# Point defects in crystals that contain germanium: change in volume per atom and density of states near the Fermi level

For 14 point defects in crystals that contain germanium, we calculated the change in volume per atom and density of states near the Fermi level. The calculations used PBEsol and were carried out in Quantum ESPRESSO.

| crystal | crystal structure | defect | change in volume (%) | DOS within 0.4 eV of the Fermi level (states/eV per atom) |
|---|---|---|---|---|
| HfTiSiGe | Pmmm | 12.5% Ga | -0.115 | 0.6 |
| Ti4Si3Ge | P2/m | 25% Ta | 1.913 | 0.6 |
| Ni4Pt3SiGe3 | P3m1 | 11.1% Sb | 1.856 | 0.4 |
| Ti3GeC2 | P6_3/mmc | Zr-doped, cell of 48 atoms | 1.215 | 0.3 |
| TaSiGe | P3_212 | 16.7% Al | 0.820 | 0.3 |
| Si4Ge3C | P-43m | 25% Al | 1.411 | 0.3 |
| PdPtGe | Amm2 | Pb-doped, cell of 27 atoms | 2.772 | 0.2 |
| WSiGe | I4mm | 20% Sb | 3.575 | 0.2 |
| GeSn | Pm | 25% P | -2.195 | 0.2 |
| Si2GeC | P3m1 | 25% B | 2.442 | 0.2 |
| Si3Ge2C | P3m1 | Sn-doped, cell of 24 atoms | 2.354 | 0.2 |
| CdGeN2 | P3m1 | 5.56% C | 0.225 | 0.2 |
| Si5Ge2C3 | I-4m2 | 20% In | 7.127 | 0.2 |
| Si4GeC3 | P-43m | 25% P | -1.939 | 0.1 |

Of all the crystals here, Si5Ge2C3 with 20% In has the largest change in volume per atom, at 7.127 %. GeSn with 25% P has the smallest, at -2.195 %. Sorting the crystals by density of states near the Fermi level does not sort them by change in volume per atom in any recognisable way.